Calculated elastic constant C13, Young's modulus and elastic constant C33 of crystals that contain gallium

The table lists elastic constant C13, Young's modulus and elastic constant C33 for 14 crystals that contain gallium, calculated with MACE-MPA-0 in MACE.

```
crystal      structure  C13 (GPa)  Young's modulus (GPa)  C33 (GPa)
AlGaRu2         P4/mmm        119                 268.02        338
ScGaIn2O6        P-6m2         96                 166.90        229
ScAlGa2O6          R-3         70                 229.72        254
GaCuPtAs          P3m1         67                  60.28        204
GaCuO2             R3m         64                  68.99         90
Al7GaCu4           R3m         61                 122.73        166
Al3Ga3As4N2       P3m1         58                  72.97        149
Al2Ga2Fe7        P-6m2         48                 132.27        254
Gd2Al4Ga4Co     P4/mmm         47                 141.38        149
Ga3AsP2           P3m1         43                 105.16        146
Y4GaAgHg2         R-3m         40                  65.16        108
AlGa4As5           R3m         37                  86.91        130
AlGa4InAs6        P3m1         30                  74.42        131
Al2Ga2Sb3As        R3m         29                  66.63        101
```

Values of Young's modulus run from 60.28 GPa (GaCuPtAs) up to 268.02 GPa (AlGaRu2). Broadly, a crystal with a higher Young's modulus also has a higher elastic constant C33. An exception: AlGa4As5 has the higher Young's modulus (86.91 GPa against 60.28 GPa for GaCuPtAs) but a lower elastic constant C33 (130 GPa against 204 GPa). Averaged over the 6 crystals that contain arsenic, the Young's modulus is 77.73 GPa. For the rest it is 149.40 GPa.